### Germanium vacancies in crystals that contain germanium: defect formation energy and maximum atomic spin moment

For 9 germanium vacancies in crystals that contain germanium we calculated the defect formation energy and maximum atomic spin moment with PBE, using SIESTA, and the results are collected in the following table.

```
crystal	crystal structure	defect	defect formation energy (eV)	max. spin moment of an atom (μB)
SiGe5N8	Pm	Ge vacancy (site 2 of 5), cell of 27 atoms	7.98	0.998
Si3Ge3N8	Pm	Ge vacancy (site 3 of 3), cell of 27 atoms	8.32	0.769
GeO2	P4_2/mnm	Ge vacancy, −2% biaxial strain in the (001) plane, cell of 23 atoms	10.24	0.606
ZrHfGe2O8	I-4	Ge vacancy (site 1 of 2), cell of 23 atoms	9.92	0.725
SiGe11	Cm	Ge vacancy (site 2 of 11), cell of 23 atoms	2.10	0.001
Ge3SnO8	Cmmm	Ge vacancy (site 1 of 2), cell of 23 atoms	9.93	0.679
Ge2SiN4	I-42d	Ge vacancy, cell of 27 atoms	7.20	0.667
FeCu2GeS4	I-42m	Ge vacancy, cell of 31 atoms	1.78	3.154
Si7Ge2Sn	R3m	Ge vacancy (next to 4 Si), cell of 29 atoms	2.91	0.021
```

The defect formation energy spans from 1.78 eV for the Ge vacancy in FeCu2GeS4 to 10.24 eV for the Ge vacancy in GeO2. Knowing the defect formation energy of a crystal here tells us little about its maximum atomic spin moment. Taking only the 3 crystals that contain oxygen, we get a mean defect formation energy of 10.03 eV. The other crystals give 5.05 eV.